# Densities of states near the Fermi level: values for crystals of space group Pnma that contain silicon

Listed here are 6 crystals of space group Pnma that contain silicon with their densities of states near the Fermi level. The values were calculated with PBE, using GPAW. All structures used here had first been relaxed with PBEsol. The column of mean atomic mass is fixed by the formula of each crystal and is not a computed result.

| crystal | DOS within 0.2 eV of the Fermi level (states/eV per atom) | mean atomic mass (u) |
|---|---|---|
| PtSi | 0.23 | 112 |
| NiSi | 0.26 | 43 |
| PdSi | 0.24 | 67 |
| HfSi | 0.21 | 103 |
| ZrSi | 0.26 | 60 |
| TiSi | 0.29 | 38 |

Crystals with a higher mean atomic mass tend to have a lower density of states near the Fermi level, although the relation is not strict. One exception is PtSi: its mean atomic mass of 112 u is higher than the 103 u of HfSi, but its density of states near the Fermi level, 0.23 states/eV per atom, is higher than that of HfSi, 0.21 states/eV per atom. For NiSi 0.26 states/eV per atom, PdSi 0.24 states/eV per atom, PtSi 0.23 states/eV per atom, where one element moves down its group, the density of states near the Fermi level diminishes throughout.